# Calculated Fermi velocity and maximum atomic spin moment of crystals that contain nickel

For 8 crystals that contain nickel, the Fermi velocity and maximum atomic spin moment listed here come from calculations with r2SCAN+rVV10, carried out in the unnamed plane-wave code. The crystal structures used here had previously been brought to equilibrium with PBE. Unlike the other columns, the mean atomic mass needs no calculation of this kind, since it comes straight from the formula.

```
crystal         mean Fermi velocity (×10⁵ m/s)  mean atomic mass (u)  max. spin moment of an atom (μB)
MnFeNi (I4mm)                             4.47                  56.5                             3.242
Ni3Ru (R-3m)                              2.92                  69.3                             0.854
FeCoNi (P3m1)                             3.08                  57.8                             2.893
Ni3Ir (R-3m)                              3.19                  92.1                             0.926
FeNi3 (Fm-3m)                             2.43                  58.0                             3.148
Ni2Cu (I4/mmm)                            2.83                  60.3                             0.721
Fe2CoNi (Cm)                              3.56                  57.3                             2.934
Ni3Sb (R-3m)                              2.79                  74.5                             0.799
```

Ni2Cu has the smallest maximum atomic spin moment in the table (0.721 μB), and MnFeNi the largest (3.242 μB). As a rule, crystals with a higher mean atomic mass here have a smaller maximum atomic spin moment, though the pattern is not without exceptions. Ni3Ir and Ni2Cu go against the tendency: Ni3Ir has the higher mean atomic mass of the two (92.1 u against 60.3 u), while its maximum atomic spin moment is larger (0.926 μB against 0.721 μB). Among the 4 entries that contain iron, the mean maximum atomic spin moment is 3.054 μB, while for the others it is 0.825 μB.